Crystals of space group P4/mmm: Fermi velocity, product of resistivity and mean free path, Drude plasma energy and elastic constant C12

The table lists Fermi velocity, product of resistivity and mean free path, Drude plasma energy and elastic constant C12 for 6 crystals of space group P4/mmm, calculated with PBEsol in the unnamed plane-wave code.

| crystal | mean Fermi velocity (×10⁵ m/s) | resistivity × mean free path (×10⁻¹⁶ Ω m²) | Drude plasma energy (eV) | C12 (GPa) |
|---|---|---|---|---|
| NbPtMo2 | 5.19 | 5.45 | 7.4 | 259.5 |
| AuPd | 5.07 | 9.14 | 6.6 | 138.8 |
| TiInN2 | 4.48 | 10.72 | 4.8 | 126.4 |
| V3Mo | 3.80 | 4.26 | 7.5 | 224.2 |
| AgRu3 | 3.70 | 5.08 | 6.9 | 127.6 |
| Al2PtMo | 3.61 | 11.39 | 4.7 | 134.8 |

Elastic constant C12 ranges from 126.4 GPa for TiInN2 to 259.5 GPa for NbPtMo2. In most cases, the higher the elastic constant C12, the higher the Drude plasma energy.

Compare NbPtMo2 and V3Mo: elastic constant C12 259.5 GPa against 224.2 GPa, Drude plasma energy 7.4 eV against 7.5 eV. Here the higher elastic constant C12 comes with a Drude plasma energy that is lower. The 3 crystals that contain molybdenum have a mean elastic constant C12 of 206.2 GPa, the others one of 130.9 GPa.